The band gaps shown for the following 8 crystals that contain caesium were obtained by calculation, with AM05 as the method and Quantum ESPRESSO as the code. All geometries had been relaxed with r2SCAN prior to the calculations reported here. The mean atomic mass in the table follows from the chemical formula alone.

| crystal | structure | mean atomic mass (u) | band gap (eV) |
|---|---|---|---|
| Cs2SnPbBr6 | I4/mmm | 107.12 | 1.00 |
| Cs2SnPbBr4Cl2 | I4/mmm | 98.22 | 1.04 |
| CsPt2S3 | R-3m | 103.21 | 1.28 |
| CsAgO | Cmcm | 85.59 | 1.50 |
| Cs2HI | P4/mbm | 98.43 | 2.88 |
| CsIO3 | R3m | 61.56 | 3.12 |
| CsNbO3 | Amm2 | 54.76 | 3.73 |
| CsKAl2F8 | P-4m2 | 31.50 | 6.78 |

Among these crystals, CsKAl2F8 has the largest band gap (6.78 eV) and Cs2SnPbBr6 the smallest (1.00 eV). In most cases, a crystal whose band gap is larger has a lower mean atomic mass. One exception is CsPt2S3. Its band gap of 1.28 eV is larger than the 1.04 eV of Cs2SnPbBr4Cl2, but its mean atomic mass, 103.21 u, is higher than that of Cs2SnPbBr4Cl2, 98.22 u.